### Computed band gaps of crystals of space group Amm2

Let's look at 7 crystals of space group Amm2. We use VASP with rSCAN to calculate their band gaps, and the table sums them up. Before these calculations, we relax the crystal structures with a different method, PBE. We work out the mean atomic mass from the formula, so it isn't a result of the calculations.

| crystal | band gap (eV) | mean atomic mass (u) |
|---|---|---|
| BaTi2PbO6 | 2.808 | 53.6 |
| Ba8Sb2AsP | 0.000 | 120.7 |
| CoWSi | 0.000 | 90.3 |
| SiSn3C4 | 1.183 | 54.0 |
| BaHf2PbO6 | 4.026 | 79.8 |
| BaZr2PbO6 | 3.908 | 62.3 |
| Al3B5C | 0.000 | 16.3 |

Sorting by band gap doesn't sort the crystals by mean atomic mass in any clear way. Averaging the band gap over the 3 crystals that contain lead gives 3.581 eV. Over the remaining crystals it gives 0.296 eV.